**Tabulated elastic constant C12 and elastic constant C13 of crystals of space group P-6m2**

This memo reports the elastic constant C12 and elastic constant C13 of 18 crystals of space group P-6m2. All values were calculated with PET-OMat-S using UPET.

\begin{tabular}{lrr}
\hline
crystal & C12 (GPa) & C13 (GPa) \\
\hline
TaW2N3 & 189.5 & 241 \\
MnFe4CoPt2 & 187.2 & 142 \\
Ta6VSiC4 & 181.5 & 163 \\
Zr2TaNbN4 & 177.8 & 161 \\
CoRu2Mo & 163.7 & 142 \\
Co5Ru3 & 160.3 & 112 \\
NbCr4MoC6 & 155.3 & 200 \\
CoCuRu2 & 147.3 & 116 \\
TiNi6Si3Ge3 & 108.5 & 108 \\
TiWCS & 106.2 & 133 \\
DyFePd4 & 98.0 & 94 \\
TiCo6Si2Ge4 & 94.1 & 104 \\
NdFeAgSi3 & 88.7 & 59 \\
ScV2N2Cl & 61.0 & 64 \\
Na6GeTe & 18.6 & 5 \\
Rb6AsP & 11.4 & 4 \\
Na3I2Br & 11.4 & 8 \\
Rb3BrCl2 & 10.0 & 7 \\
\hline
\end{tabular}

Of the crystals in the table, TaW2N3 has the highest elastic constant C12, at 189.5 GPa, and Rb3BrCl2 has the lowest, at 10.0 GPa. In general, crystals with a higher elastic constant C12 also have a higher elastic constant C13, although the relation is not strict. One exception is MnFe4CoPt2, compared with NbCr4MoC6. Although the elastic constant C12 of MnFe4CoPt2 is higher (187.2 GPa against 155.3 GPa), its elastic constant C13 (142 GPa) is lower than that of NbCr4MoC6 (200 GPa). Averaged over the 3 crystals that contain tantalum, the elastic constant C12 is 182.9 GPa. For the others, the average is 94.8 GPa.